The table lists the band gap and formation energy of 8 crystals of space group Cc that contain sulfur, calculated with r2SCAN in GPAW. The column of mean atomic mass follows from the chemical formula and was not calculated.

| crystal | mean atomic mass (u) | band gap (eV) | formation energy (eV/atom) |
|---|---|---|---|
| Na3BSe2S | 38.54 | 2.617 | -1.0236 |
| AlInS3 | 47.60 | 2.174 | -1.0037 |
| Zn4Se3S | 66.31 | 2.000 | -0.8859 |
| CdAgAsS3 | 65.23 | 1.926 | -0.3928 |
| AlAuSeS | 83.75 | 1.868 | -0.7224 |
| GaInS3 | 56.14 | 1.804 | -0.7823 |
| AgHgBiS3 | 102.27 | 1.451 | -0.2950 |
| Cu2HgPbSeS3 | 88.75 | 0.000 | -0.3055 |

- On the whole, a higher formation energy goes with a smaller band gap.
- Compare CdAgAsS3 and GaInS3: the first has the higher formation energy, -0.3928 eV/atom against -0.7823 eV/atom, but its band gap is larger, 1.926 eV against 1.804 eV.
- With 2.617 eV, Na3BSe2S has the largest band gap of all, while the band gap of Cu2HgPbSeS3, 0.000 eV, is the smallest in the table.